## Results for films with (110) faces that contain arsenic: ionisation energy, electron affinity and band gap

Using GPAW 26.7.0 at the HSE06@PBE level, we calculated the ionisation energy, electron affinity and band gap of 11 films with (110) faces that contain arsenic. The table summarizes the results. Before the calculations, each crystal structure was relaxed with PBEsol.

| crystal | crystal structure | film | ionisation energy (eV) | electron affinity (eV) | band gap (eV) |
|---|---|---|---|---|---|
| Ga2SbAs(110) | – | 8 Å, Sb at the surface | 4.72 | 3.6 | 1.086 |
| In5Sb3As2(110) | – | 12 Å, As at the surface | 4.89 | 4.0 | 0.873 |
| AlGaInAs3(110) | C222_1 | 16.5 Å | 4.96 | 4.2 | 0.766 |
| GaAlAs2(110) | Pmn2_1 | 10.8 Å | 5.23 | 3.7 | 1.483 |
| Be5Sn5As4P6(110) | – | 10 Å, As at the surface | 5.26 | 4.4 | 0.865 |
| GaAs(110) | zinc blende | 10.1 Å | 5.27 | 4.0 | 1.310 |
| In5As2P3(110) | – | 10 Å, As at the surface | 5.28 | 3.8 | 1.529 |
| Ga2AsP(110) | I-42d | 9.8 Å | 5.50 | 4.1 | 1.440 |
| AlAs(110) | – | 14 Å, As at the surface | 5.76 | 4.3 | 1.470 |
| Cd2As2O7(110) | C2/m | 16.4 Å | 8.51 | 5.0 | 3.518 |
| Mg2As2O7(110) | C2/m | 5.1 Å | 9.07 | 3.8 | 5.319 |

A larger band gap mostly goes with a higher ionisation energy. Compared with AlGaInAs3(110), Ga2SbAs(110) has a larger band gap, 1.086 eV against 0.766 eV, and nevertheless a lower ionisation energy, 4.72 eV against 4.96 eV. Among these crystals, the band gap of Mg2As2O7(110) is largest, at 5.319 eV. That of AlGaInAs3(110) is smallest, at 0.766 eV.